### Data set of crystals of space group P1 that contain sulfur: mean nearest-neighbour distance, band gap, lattice parameter b and lattice parameter c

This table lists the mean nearest-neighbour distance, band gap, lattice parameter b and lattice parameter c of 6 crystals of space group P1 that contain sulfur. All values were calculated with GFN1-xTB in tblite 0.8.0.

```json
[
  {"crystal": "Zr4Se5S3", "mean nearest-neighbour distance (Å)": 2.62, "band gap (eV)": 0.578, "b (Å)": 6.444, "c (Å)": 6.55},
  {"crystal": "Zr3HfS8", "mean nearest-neighbour distance (Å)": 2.53, "band gap (eV)": 0.804, "b (Å)": 6.279, "c (Å)": 6.54},
  {"crystal": "W4Se3S5", "mean nearest-neighbour distance (Å)": 2.44, "band gap (eV)": 1.592, "b (Å)": 6.450, "c (Å)": 6.88},
  {"crystal": "TaW2MoS8", "mean nearest-neighbour distance (Å)": 2.42, "band gap (eV)": 0.000, "b (Å)": 6.403, "c (Å)": 6.75},
  {"crystal": "NbWMoS6", "mean nearest-neighbour distance (Å)": 2.42, "band gap (eV)": 0.000, "b (Å)": 5.582, "c (Å)": 5.88},
  {"crystal": "Pt8SeS7", "mean nearest-neighbour distance (Å)": 2.37, "band gap (eV)": 0.174, "b (Å)": 6.542, "c (Å)": 6.79}
]
```

W4Se3S5 has the largest lattice parameter c in the table, at 6.88 Å. The smallest lattice parameter c belongs to NbWMoS6, at 5.88 Å. As a rule, the lattice parameter b is larger where the lattice parameter c is larger. This is a tendency, not a strict law. Compare W4Se3S5 with Pt8SeS7. Although W4Se3S5 has the larger lattice parameter c (6.88 Å, against 6.79 Å), its lattice parameter b of 6.450 Å is smaller than the 6.542 Å of Pt8SeS7. Of the crystals in the table, 3 contain selenium. Their lattice parameter c averages 6.74 Å, while the other crystals average 6.39 Å.